Results for point defects in crystals that contain cobalt: maximum shift of a host atom and defect formation energy

We calculated maximum shift of a host atom and defect formation energy for 7 point defects in crystals that contain cobalt. All values come from PET-OMat-S calculations carried out in UPET.

```json
[
  {"crystal": "CoTe2", "crystal structure": "Pnnm", "defect": "Te vacancy, cell of 23 atoms", "max. shift of a host atom (Å)": 0.26, "defect formation energy (eV)": 1.24},
  {"crystal": "ZrCo2Si2", "crystal structure": "I4/mmm", "defect": "Co vacancy, cell of 24 atoms", "max. shift of a host atom (Å)": 0.26, "defect formation energy (eV)": 1.31},
  {"crystal": "Co4Si3Ge", "crystal structure": "R3", "defect": "Co vacancy (next to 6 Co, 1 Ge and 6 Si), cell of 31 atoms", "max. shift of a host atom (Å)": 0.14, "defect formation energy (eV)": 1.39},
  {"crystal": "VAlCo2", "crystal structure": "Heusler", "defect": "Co vacancy, cell of 31 atoms", "max. shift of a host atom (Å)": 0.09, "defect formation energy (eV)": 1.63},
  {"crystal": "Co9Ge4B2", "crystal structure": "I-42m", "defect": "B vacancy, cell of 29 atoms", "max. shift of a host atom (Å)": 0.04, "defect formation energy (eV)": 1.70},
  {"crystal": "Co2NiSi6", "crystal structure": "P-3m1", "defect": "Si vacancy (next to 1 Co and 3 Ni), cell of 35 atoms", "max. shift of a host atom (Å)": 0.12, "defect formation energy (eV)": 1.77},
  {"crystal": "Co3Ag3Sn2", "crystal structure": "R-3m", "defect": "Sn vacancy, cell of 31 atoms", "max. shift of a host atom (Å)": 0.45, "defect formation energy (eV)": 1.87}
]
```

Sorting the crystals by maximum shift of a host atom does not bring any clear order into their defect formation energies. The largest maximum shift of a host atom in the table belongs to the Sn vacancy in Co3Ag3Sn2 (0.45 Å), the smallest to the B vacancy in Co9Ge4B2 (0.04 Å).

The energies listed are those of neutral defects, where atoms are exchanged with the pure elements.